### Table of band gaps for crystals that contain mercury

For 7 crystals that contain mercury, the band gaps were calculated with PBE+D3 using Quantum ESPRESSO. The results are given in the table. Atomic positions and cell parameters were taken from earlier relaxations with PBE+D3(BJ). Mean atomic masses were computed from the formula of each crystal and are not results of the calculations.

```json
[
  {"crystal": "CdHgBr4", "structure": "P-4m2", "band gap (eV)": 1.673, "mean atomic mass (u)": 105},
  {"crystal": "HgS", "structure": "P3_221", "band gap (eV)": 1.217, "mean atomic mass (u)": 116},
  {"crystal": "CuHgCl4", "structure": "P-4m2", "band gap (eV)": 0.000, "mean atomic mass (u)": 68},
  {"crystal": "InHgSeS", "structure": "P-6m2", "band gap (eV)": 0.000, "mean atomic mass (u)": 107},
  {"crystal": "Hg3SeS2", "structure": "C2", "band gap (eV)": 0.861, "mean atomic mass (u)": 124},
  {"crystal": "HgH4C4N2Cl2", "structure": "C2/m", "band gap (eV)": 2.247, "mean atomic mass (u)": 27},
  {"crystal": "HgSiO3", "structure": "C2/m", "band gap (eV)": 0.677, "mean atomic mass (u)": 55}
]
```

Sorting the crystals by mean atomic mass does not produce any clear ordering in band gap. With mean atomic mass values of 105 u and 107 u, CdHgBr4 and InHgSeS are nearly identical in this respect, yet their band gap values, 1.673 eV and 0.000 eV, differ clearly.